# Computed maximum atomic spin moment, gap between filled and empty levels and distance to the site's neighbours for antimony-doped crystals

So we have 11 antimony-doped crystals. For each, the table shows the maximum atomic spin moment, gap between filled and empty levels and distance to the site's neighbours, calculated with PBEsol. The code was the unnamed code.

| crystal | crystal structure | defect | max. spin moment of an atom (μB) | gap between filled and empty levels (eV) | mean distance to neighbours (Å) |
|---|---|---|---|---|---|
| GeNi2O4 | spinel | Sb-doped, cell of 28 atoms | 1.536 | 0.0 | 2.238 |
| SrSiO3 | C2/c | Sb-doped, cell of 30 atoms | 0.270 | 0.6 | 1.971 |
| SiGe3O8 | C2 | Sb-doped, cell of 24 atoms | 0.211 | 0.3 | 1.989 |
| LuScSi2O7 | C2 | Sb-doped, cell of 44 atoms | 0.203 | 0.3 | 2.032 |
| SiGeO4 | C2 | Sb-doped, cell of 36 atoms | 0.201 | 0.5 | 1.981 |
| MgSiN2 | Pna2_1 | Sb-doped, cell of 32 atoms | 0.193 | 0.2 | 2.399 |
| Ga2HgSe4 | I-4 | Sb-doped, cell of 35 atoms | 0.189 | 0.1 | 2.648 |
| CdAg2SiS4 | Pmn2_1 | Sb-doped, cell of 32 atoms | 0.156 | 0.0 | 2.499 |
| SiO2 | I-42d | Sb-doped, cell of 48 atoms | 0.152 | 0.4 | 1.990 |
| Ti2SnO6 | C2 | Sb-doped, cell of 36 atoms | 0.148 | 0.2 | 1.967 |
| CdCu2SiS4 | Pmn2_1 | Sb-doped, cell of 32 atoms | 0.127 | 0.0 | 2.513 |

Average the gap between filled and empty levels over the 7 crystals that contain oxygen. You get 0.3 eV. Over the rest, 0.1 eV. Put the gap between filled and empty levels next to the distance to the site's neighbours. Mostly, when one goes up, the other goes down. But look at Sb-doped SiO2 and Sb-doped Ti2SnO6. Sb-doped SiO2 has the larger gap between filled and empty levels, 0.4 eV against 0.2 eV. Yet its distance to the site's neighbours is larger: 1.990 Å against 1.967 Å.